Net spin moment per atom outside the frozen 4f shells and volume per atom for a set of crystals that contain terbium

With PBE in VASP, the net spin moment per atom outside the frozen 4f shells and volume per atom were calculated for 6 crystals that contain terbium. The table collects the results. Unlike the other columns, the mean atomic mass was not calculated but taken from the formula.

| crystal | net moment per atom, without frozen 4f (μB) | volume per atom (Å³) | mean atomic mass (u) |
|---|---|---|---|
| TbMg4Ni (P-62m) | 0.00 | 21.3 | 52.5 |
| TbNi10Si2 (P4/nmm) | 0.00 | 12.0 | 61.7 |
| TbNi9Ge2 (I4_1/amd) | 0.00 | 12.7 | 69.4 |
| Tb2Co3Ge5 (C2/c) | 0.06 | 16.4 | 85.8 |
| Tb3GaCo3 (Cmcm) | 0.13 | 18.9 | 103.3 |
| Tb3Cr3Ag (Pnma) | 0.56 | 21.8 | 105.8 |

The 3 crystals that contain nickel have a mean net spin moment per atom outside the frozen 4f shells of 0.00 μB. For the others, the mean is 0.25 μB. On the whole, net spin moment per atom outside the frozen 4f shells follows mean atomic mass: where the mean atomic mass is higher, the net spin moment per atom outside the frozen 4f shells tends to be larger.